Band gap and electron affinity of films that contain sulfur

Values of band gap and electron affinity were computed with HSE06@PBE in GPAW for 14 films that contain sulfur. They are listed below. The calculations used crystal structures relaxed with PBE.

| crystal | crystal structure | film | band gap (eV) | electron affinity (eV) |
|---|---|---|---|---|
| SnS2(110) | I-42d | 8.7 Å | 2.62 | 4.7 |
| CdSO4(100) | Pmn2_1 | 6.6 Å | 4.62 | 4.3 |
| InAgS2(110) | I-42d | 6.3 Å | 2.46 | 4.2 |
| CdS(110) | zinc blende | 6.3 Å | 2.60 | 4.0 |
| CdZnS2(11-20) | P3m1 | 8.0 Å | 3.07 | 3.8 |
| Na3AsS4(001) | P-42_1c | 10.8 Å | 2.92 | 3.8 |
| MgCdSeS(11-20) | R3m | 8.4 Å | 3.03 | 3.8 |
| LiNbS2(11-20) | P6_3/mmc | 8.4 Å | 0.51 | 3.7 |
| CdPbSeS(11-20) | R3m | 8.3 Å | 2.10 | 3.3 |
| SnPb2SeS2(11-20) | P3m1 | 4.3 Å | 2.02 | 3.1 |
| Ba3ZnP2S(110) | P4/mmm | 13.2 Å | 1.09 | 2.7 |
| BaPbSeS(11-20) | R3m | 6.8 Å | 1.82 | 2.7 |
| MgS(001) | rock salt | 7.8 Å | 3.81 | 2.5 |
| CsGaS2(001) | C2/c | 16.6 Å | 3.69 | 2.3 |

The largest electron affinity in the table is that of SnS2(110), 4.7 eV, and the smallest is that of CsGaS2(001), 2.3 eV. Comparing the band gap with the electron affinity for these crystals gives no clear relation.